## Table of mean nearest-neighbour distance, elastic constant C12, elastic constant C44 and density: crystals that contain aluminium

This table covers 17 crystals that contain aluminium. Their mean nearest-neighbour distance, elastic constant C12, elastic constant C44 and density come from MACE-MPA-0+D3(BJ) calculations run in MACE.

| crystal | structure | mean nearest-neighbour distance (Å) | C12 (GPa) | C44 (GPa) | density (g/cm³) |
|---|---|---|---|---|---|
| AlInTe2 | P-6m2 | 2.709 | 23 | 9.12 | 5.0 |
| Al2GaInSb4 | P-4m2 | 2.679 | 26 | 31.81 | 5.0 |
| AlGaInSb3 | P3m1 | 2.678 | 36 | 18.66 | 5.2 |
| Hf2AlPt2Sb | I-42d | 2.663 | 131 | 67.18 | 12.2 |
| GaAlSb2 | P3m1 | 2.654 | 45 | 22.64 | 4.9 |
| Al5AgSe8 | F-43m | 2.474 | 70 | 35.90 | 4.9 |
| AlGa2As3 | P3m1 | 2.453 | 56 | 31.42 | 4.7 |
| AlBP2 | P-4m2 | 2.080 | 31 | 60.82 | 2.7 |
| Al2PN | P3m1 | 2.034 | 86 | 39.02 | 2.8 |
| La2AlGaO6 | R-3 | 2.023 | 140 | 91.57 | 6.8 |
| YAlO3 | R32 | 2.014 | 145 | 73.97 | 4.7 |
| LaYScAlO6 | R3 | 2.012 | 133 | 78.75 | 5.6 |
| ScAlIn2N4 | P-42m | 1.998 | 116 | 69.88 | 5.4 |
| ScZnAlO4 | R3m | 1.969 | 176 | 50.57 | 4.2 |
| Sc2AlGaO6 | R-3 | 1.939 | 166 | 72.54 | 4.6 |
| AlN | wurtzite | 1.890 | 140 | 105.80 | 3.3 |
| Al2AsPO8 | I-4 | 1.643 | 0 | 17.20 | 2.5 |

The highest elastic constant C12 in the table belongs to ScZnAlO4, at 176 GPa, and the lowest to Al2AsPO8, at 0 GPa. In most pairs, the crystal with the higher elastic constant C12 also has the higher elastic constant C44. Compare ScZnAlO4 with LaYScAlO6: the elastic constant C12 is 176 GPa against 133 GPa, while the elastic constant C44 is 50.57 GPa against 78.75 GPa, so ScZnAlO4 has the lower elastic constant C44 despite the higher elastic constant C12. For the rest of the table the mean elastic constant C12 is 71 GPa, compared with 148 GPa for the 4 crystals that contain scandium.